The following 18 crystals of three elements were calculated with PBEsol in the unnamed code, and the table gives their formation energy and mean nearest-neighbour distance.

| crystal | structure | formation energy (eV/atom) | mean nearest-neighbour distance (Å) |
|---|---|---|---|
| CuAu2Sb2 | I4/mmm | 0.30 | 2.85 |
| HgZnTe2 | I-42d | -0.27 | 2.68 |
| NiSiGe | P4/nmm | -0.33 | 2.38 |
| In2PCl | R-3m | -0.33 | 2.81 |
| Ga7InSe8 | P-42m | -0.39 | 2.63 |
| Ga2FeSe4 | P-42m | -0.40 | 2.40 |
| Al2Ni9Ge | P4/mmm | -0.41 | 2.49 |
| AlAgSe2 | P3m1 | -0.53 | 2.53 |
| KNi2Se2 | I4/mmm | -0.53 | 2.54 |
| CrMo3N4 | P-3m1 | -0.61 | 2.11 |
| MoSe3O12 | P4 | -0.63 | 1.71 |
| Al3In9S14 | Pm | -0.63 | 2.50 |
| HfTiSi4 | P2_1/m | -0.65 | 2.52 |
| Ga3AlN4 | Cm | -0.80 | 1.92 |
| ThCo2As2 | P4/nmm | -0.86 | 2.49 |
| Mg5Cu2O7 | C2/m | -2.10 | 2.09 |
| YAuO2 | P6_3/mmc | -2.27 | 2.07 |
| ZrTaF6 | Fm-3m | -2.84 | 2.04 |

A higher formation energy mostly goes with a larger mean nearest-neighbour distance in this set. A counterexample is NiSiGe against AlAgSe2: its formation energy is higher (-0.33 eV/atom against -0.53 eV/atom), but its mean nearest-neighbour distance of 2.38 Å is smaller than the 2.53 Å of AlAgSe2. Splitting the table by whether the crystals contain oxygen gives mean formation energies of -1.67 eV/atom for those 3 crystals and -0.62 eV/atom for the others. CuAu2Sb2 has the highest formation energy in this set (0.30 eV/atom). The lowest value is that of ZrTaF6 (-2.84 eV/atom).